Table of lattice parameter a and density for crystals of space group I-42d that contain phosphorus

Listed below are 9 crystals of space group I-42d that contain phosphorus together with their lattice parameter a and density, as obtained from calculations with PET-OMat-S in UPET. Unlike the other columns, the mean atomic mass is derived from the formula alone and not from the calculations.

| crystal | a (Å) | density (g/cm³) | mean atomic mass (u) |
|---|---|---|---|
| SiPbP2 | 6.680 | 5.31 | 74.31 |
| MgPbP2 | 6.016 | 4.48 | 73.36 |
| MgSnP2 | 5.937 | 3.33 | 51.24 |
| MgGeP2 | 5.791 | 2.92 | 39.72 |
| MgSiP2 | 5.761 | 2.24 | 28.58 |
| GaInP2 | 5.741 | 4.36 | 61.62 |
| ZnSnP2 | 5.700 | 4.40 | 61.51 |
| CuSiP2 | 5.323 | 3.53 | 38.39 |
| NaPN2 | 4.990 | 3.09 | 20.49 |

Among the entries, SiPbP2 has the largest lattice parameter a, at 6.680 Å, and NaPN2 has the smallest lattice parameter a, at 4.990 Å. Crystals with a higher mean atomic mass tend to have a larger lattice parameter a as well, although the relation is not strict. The trend does not hold for all pairs. The mean atomic mass of GaInP2 is higher than that of MgSnP2 (61.62 u against 51.24 u), but its lattice parameter a is smaller (5.741 Å against 5.937 Å).